For 10 films that contain germanium, the table gives the work function and density of states near the Fermi level as calculated with AM05 using SIESTA. Structural relaxation preceded these calculations and used PBEsol.

```
crystal          crystal structure                    film  work function (eV)  DOS within 0.2 eV of the Fermi level (states/eV per atom)
HfTiGe2(010)                  Amm2                   3.8 Å                 3.8                                                        1.1
Ba2SiGe(010)                  Amm2                   5.0 Å                 0.1                                                        0.7
WMoSi3Ge(010)                 Amm2                   4.6 Å                 4.3                                                        0.7
TaGe2(0001)                 P6_222                   4.5 Å                 4.1                                                        0.6
RhGe(100)                     Pnma                  11.3 Å                 4.4                                                        0.6
PdPtGe2(010)                Pmc2_1                   6.2 Å                 4.7                                                        0.5
Pt4Si2GePb(001)                  –  7 Å, Pb at the surface                 4.2                                                        0.4
Pt2SiGe(001)                     –  7 Å, Ge at the surface                 4.7                                                        0.4
SnGeSiC(11-20)                P3m1                   5.6 Å                 4.8                                                        0.3
Si2Ge3Pb(010)                 Imm2                  12.2 Å                 4.6                                                        0.2
```

A higher density of states near the Fermi level mostly goes with a smaller work function. WMoSi3Ge(010) has a higher density of states near the Fermi level than TaGe2(0001) (0.7 states/eV per atom against 0.6 states/eV per atom). Its work function, at 4.3 eV, is nevertheless larger than the 4.1 eV of TaGe2(0001). At 4.8 eV, the work function of SnGeSiC(11-20) is the largest in the table. That of Ba2SiGe(010), at 0.1 eV, is the smallest.